# Films with (10-10) faces that contain sulfur: band gap and surface energy

The table below lists band gap and surface energy for 12 films with (10-10) faces that contain sulfur, calculated with PBE in VASP.

| crystal | crystal structure | film | band gap (eV) | surface energy (J/m²) |
|---|---|---|---|---|
| Hf2S(10-10) | P6_3/mmc | 5.9 Å | 0.000 | 2.0 |
| TiS(10-10) | NiAs type | 8.5 Å | 0.000 | 1.1 |
| Zr3Te2S(10-10) | R32 | 9.2 Å | 0.000 | 1.0 |
| TiCrS2(10-10) | P-3m1 | 8.8 Å | 0.000 | 0.6 |
| TiFeS2(10-10) | P-3m1 | 11.6 Å | 0.000 | 0.6 |
| NaS(10-10) | P-62m | 11.1 Å | 0.330 | 0.4 |
| ScInS3(10-10) | P6_3/mmc | 10.8 Å | 0.975 | 0.4 |
| ZnS(10-10) | wurtzite | 10.0 Å | 2.237 | 0.4 |
| Pb6SeS5(10-10) | P-3m1 | 11.1 Å | 0.866 | 0.4 |
| PbS(10-10) | P6_3mc | 3.6 Å | 0.860 | 0.3 |
| Mg6Te2SeS3(10-10) | P31m | 12.8 Å | 2.539 | 0.3 |
| TiTl2As2S6(10-10) | P-3 | 11.4 Å | 1.022 | 0.3 |

Crystals with a larger band gap tend to have a lower surface energy, though not without exceptions. ZnS(10-10) goes against this: its band gap is larger than that of PbS(10-10) (2.237 eV against 0.860 eV), yet its surface energy is higher (0.4 J/m² against 0.3 J/m²).